## Crystals of four elements, band gap and effective electron mass

The band gap and effective electron mass in this table come from LAK calculations in VASP and cover 10 crystals of four elements. Structure relaxation was done earlier with r2SCAN+rVV10, and I kept those structures here. The mean atomic mass is not a calculated result. It follows from the formula.

```
crystal       structure  mean atomic mass (u)  band gap (eV)  electron mass (mₑ)
SnBiSbTe4          R-3m                137.12           0.59               0.217
ScPbSbBr2         P-6m2                106.74           0.74               0.420
Sn3Bi6Te11Se         Cm                147.27           0.83               0.175
Al2B4As3N3         Amm2                 30.33           0.89               0.597
WMo3Se3S5            Pm                 72.41           0.96               0.698
Al2B4P3N3          Amm2                 19.35           1.13               0.649
TaPb2BiO6          Pmm2                 90.03           1.70               0.547
Ca2TaBiO6          Pmm2                 56.61           1.73               2.231
TaSn2BiO6          Pmm2                 72.33           1.99               0.667
Ba2TaBiO6          Pmm2                 76.06           2.19               1.404
```

Where the band gap is larger, the effective electron mass is usually larger too. TaPb2BiO6 does not fit the trend. Compared with WMo3Se3S5, its band gap is larger (1.70 eV against 0.96 eV), while its effective electron mass is smaller (0.547 mₑ against 0.698 mₑ). For the crystals that contain tantalum, 4 in all, the band gap averages 1.90 eV. For the remaining ones it averages 0.86 eV. Band gap ranges from 0.59 eV for SnBiSbTe4 up to 2.19 eV for Ba2TaBiO6.